# Films with (010) faces, computed density of states near the Fermi level, work function and surface energy

The table lists density of states near the Fermi level, work function and surface energy for 9 films with (010) faces. All values were calculated with PBEsol in GPAW 26.7.0.

| crystal | crystal structure | film | DOS within 0.2 eV of the Fermi level (states/eV per atom) | work function (eV) | surface energy (J/m²) |
|---|---|---|---|---|---|
| TiTa(010) | Cmmm | 9.2 Å | 1.8 | 4.727 | 2.280 |
| VWSi3Ge(010) | Amm2 | 4.5 Å | 1.0 | 4.557 | 2.121 |
| Ta2WMo(010) | Immm | 6.9 Å | 0.9 | 4.873 | 3.005 |
| TaW2Mo3(010) | Cmm2 | 6.7 Å | 0.9 | 4.908 | 3.271 |
| Sr2CuO3(010) | Immm | 3.9 Å | 0.7 | 3.459 | 1.022 |
| Zr3Ru2WSi3(010) | Amm2 | 11.8 Å | 0.6 | 4.021 | 2.743 |
| Zr2Ti2NbN5(010) | Immm | 4.4 Å | 0.6 | 2.742 | 1.515 |
| NiPdSi2(010) | P2_1/m | 6.8 Å | 0.4 | 4.721 | 1.829 |
| Si3Sn2C(010) | Imm2 | 17.7 Å | 0.2 | 4.440 | 1.136 |

The surface energy is highest for TaW2Mo3(010) (3.271 J/m²) and lowest for Sr2CuO3(010) (1.022 J/m²). A higher surface energy mostly goes with a larger work function. Zr3Ru2WSi3(010) does not follow this. Its surface energy is higher than that of NiPdSi2(010), 2.743 J/m² against 1.829 J/m². Yet its work function is smaller: 4.021 eV against 4.721 eV. The mean surface energy is 2.785 J/m² for the 4 crystals that contain tungsten. It is 1.556 J/m² for the rest.